### Calculated values for crystals of space group I4_1/amd, minimum direct gaps

This memo covers 14 crystals of space group I4_1/amd. Their minimum direct gaps come from PBEsol calculations run in FLEUR and are given in the table that follows. Structural relaxation was done separately, with r2SCAN, ahead of the calculations reported here. The mean atomic mass is listed for reference only. It is taken from the formula and was not calculated.

```
crystal	minimum direct gap (eV)	mean atomic mass (u)
MgHfN2	0.64	57.7
LiAlO2	6.41	16.5
ScInN2	1.66	46.9
SnO2	1.95	50.2
LiScO2	3.89	21.0
LiInO2	2.52	38.4
LuInN2	1.07	79.5
LiGaO2	3.75	27.2
AuCl	1.64	116.2
HfSiO4	5.70	45.1
ZrO2	4.08	41.1
TiO2	2.42	26.6
LiInS2	1.54	46.5
HfZnN2	1.66	68.0
```

The minimum direct gap spans a range from 0.64 eV for MgHfN2 up to 6.41 eV for LiAlO2. Sorting by mean atomic mass and by minimum direct gap gives broadly opposite orders, since crystals with a higher mean atomic mass tend to have a smaller minimum direct gap. When HfSiO4 and TiO2 are compared, the tendency is reversed: HfSiO4 has the higher mean atomic mass, 45.1 u against 26.6 u, yet its minimum direct gap is larger, 5.70 eV against 2.42 eV. A clean group trend appears in LiAlO2 6.41 eV, LiGaO2 3.75 eV, LiInO2 2.52 eV: as one element moves down its group, the minimum direct gap falls step by step.